**Volume per atom and density in a set of crystals that contain nickel**

I calculated the volume per atom and density of 9 crystals that contain nickel with PET-OMat-S in UPET 0.3.1 and list the results in the table below. The mean atomic mass in the table is not a result of the calculations but follows directly from each formula.

```
crystal,volume per atom (Å³),density (g/cm³),mean atomic mass (u)
TiNi (P4/nmm),13.579,6.516,53.3
NiCu (P2/m),11.196,9.065,61.1
Al8Co3Ni4Rh (P4/mmm),12.094,6.267,45.6
TaCo2Ni (Pmm2),12.493,11.880,89.4
FeNi3 (Pmmm),10.992,8.759,58.0
CoNiRu2Si8 (P4mm),14.137,5.329,45.4
MnFe2Ni5Pd4 (Pmm2),12.791,9.582,73.8
FeCo2Ni (P3m1),11.002,8.769,58.1
TiAl3Ni3Mo (R3m),13.434,6.193,50.1
```

Crystals with a higher mean atomic mass tend to have a higher density as well. An exception: TiAl3Ni3Mo has a higher mean atomic mass than Al8Co3Ni4Rh (50.1 u against 45.6 u), yet its density of 6.193 g/cm³ is lower than the 6.267 g/cm³ of Al8Co3Ni4Rh. The density ranges from 5.329 g/cm³ for CoNiRu2Si8 to 11.880 g/cm³ for TaCo2Ni. The calculations say nothing about whether each of these crystals can be produced, and some have so far only been described on paper.